**Calculated mean nearest-neighbour distance, lattice parameter c and density for crystals of space group P1**

The mean nearest-neighbour distance, lattice parameter c and density of 10 crystals of space group P1 were computed in the unnamed code at the r2SCAN+D3(BJ) level and are listed here.

```
crystal        mean nearest-neighbour distance (Å)   c (Å)  density (g/cm³)
AlGaB10As2N10                                1.530  9.0973            2.769
AlInSO2                                      1.963  6.4222            4.231
GaAg2BSeS3                                   2.143  6.1490            5.121
Y5In3O12                                     2.175  8.1276            6.168
Ga6In6Sb9As2P                                2.575  9.7650            5.593
TaMo4Se10                                    2.528  8.8436            7.292
Al3InSe4                                     2.457  6.6943            4.016
AlIn3Se4                                     2.547  6.3612            5.387
K4Se3S3                                      2.585  7.4032            2.854
Zr4Se5S3                                     2.629  6.6137            5.395
```

Ga6In6Sb9As2P has the largest lattice parameter c, 9.7650 Å, while GaAg2BSeS3 has the smallest, 6.1490 Å. In this table, the density and the lattice parameter c show no clear relation. Averaged over the 4 crystals that contain sulfur, the lattice parameter c is 6.6470 Å, against 8.1482 Å for the rest.